**Density and mean nearest-neighbour distance across crystals that contain carbon**

I ran 12 crystals that contain carbon through tblite at the GFN1-xTB level. The table gives their density and mean nearest-neighbour distance.

<table>
<tr><th>crystal</th><th>structure</th><th>density (g/cm³)</th><th>mean nearest-neighbour distance (Å)</th></tr>
<tr><td>Sn7C</td><td>P-43m</td><td>6.234</td><td>2.4293</td></tr>
<tr><td>Ge11C</td><td>P3m1</td><td>5.007</td><td>2.3850</td></tr>
<tr><td>Ge5Sn2C</td><td>Pm</td><td>5.558</td><td>2.3366</td></tr>
<tr><td>Si10GeSn4C</td><td>Pm</td><td>3.994</td><td>2.3287</td></tr>
<tr><td>Si6Ge5C</td><td>P3m1</td><td>3.592</td><td>2.3261</td></tr>
<tr><td>TaSi4Ge2C3</td><td>P3m1</td><td>5.421</td><td>2.0725</td></tr>
<tr><td>Ti7C3N4</td><td>I4mm</td><td>5.338</td><td>2.0692</td></tr>
<tr><td>Si4GeC3</td><td>P3m1</td><td>3.192</td><td>1.9736</td></tr>
<tr><td>Si6GeSnC8</td><td>Cm</td><td>4.077</td><td>1.9314</td></tr>
<tr><td>TiSi3C4</td><td>P3m1</td><td>3.303</td><td>1.9219</td></tr>
<tr><td>TiSi3C4</td><td>Pmm2</td><td>3.079</td><td>1.7712</td></tr>
<tr><td>SiC3</td><td>Cc</td><td>3.453</td><td>1.6722</td></tr>
</table>

If you sort by density, the mean nearest-neighbour distance mostly rises along with it. A higher density tends to mean a larger mean nearest-neighbour distance. Ti7C3N4 and Si10GeSn4C go against this. Ti7C3N4 has the higher density of the two (5.338 g/cm³ against 3.994 g/cm³), but its mean nearest-neighbour distance is smaller: 2.0692 Å against 2.3287 Å. Sn7C has the largest mean nearest-neighbour distance, at 2.4293 Å. SiC3 has the smallest, at 1.6722 Å. Calculations like these cannot show that every crystal here can be made. Some of them are only known on paper.